# Calculated density of states at the Fermi level and Fermi velocity of crystals of space group F-43m

For 8 crystals of space group F-43m, the density of states at the Fermi level and Fermi velocity listed here come from calculations with PBE, carried out in GPAW.

```
crystal,DOS at the Fermi level (states/eV per atom),mean Fermi velocity (×10⁵ m/s)
InCuAgPd,0.340,10.9
Li2GaPd,0.373,8.4
Li2AlPd,0.380,8.4
MnInAgPd,0.477,6.9
InAgPdRe,0.488,5.0
InFeAgPd,0.627,4.4
MgTiTlAg,0.673,2.7
ZnFeCoSi,1.210,2.1
```

At one end of the range stands InCuAgPd, whose Fermi velocity of 10.9 ×10⁵ m/s is the highest here. At the other end is ZnFeCoSi, with 2.1 ×10⁵ m/s. Broadly speaking, a higher density of states at the Fermi level goes hand in hand with a lower Fermi velocity in this table.